Below are the mean nearest-neighbour distance and density of states near the Fermi level of 9 crystals that contain lanthanum. All values come from calculations with PBEsol in VASP.

| crystal | structure | mean nearest-neighbour distance (Å) | DOS within 0.2 eV of the Fermi level (states/eV per atom) |
|---|---|---|---|
| LaZnPd2 | P6_3/mmc | 2.72 | 0.430 |
| La2CuAgSi2 | P-6m2 | 2.69 | 0.649 |
| LaInAu2 | Heusler | 3.08 | 0.478 |
| La5PN4 | C2/m | 2.57 | 0.111 |
| LaAlSe3 | cubic perovskite | 2.64 | 0.199 |
| La2CuPdSi4 | Amm2 | 2.60 | 0.445 |
| La3Tl | Cu3Au type | 3.51 | 1.375 |
| La2IrSn4 | Amm2 | 2.86 | 0.565 |
| BaLaMg4 | F-43m | 3.32 | 0.916 |

In general, a higher density of states near the Fermi level goes with a larger mean nearest-neighbour distance in this table. The tendency does not hold for La2CuAgSi2 and LaInAu2. Of the two, La2CuAgSi2 has the higher density of states near the Fermi level (0.649 states/eV per atom against 0.478 states/eV per atom), while its mean nearest-neighbour distance is smaller: 2.69 Å against 3.08 Å. The largest mean nearest-neighbour distance in the table belongs to La3Tl (3.51 Å), the smallest to La5PN4 (2.57 Å).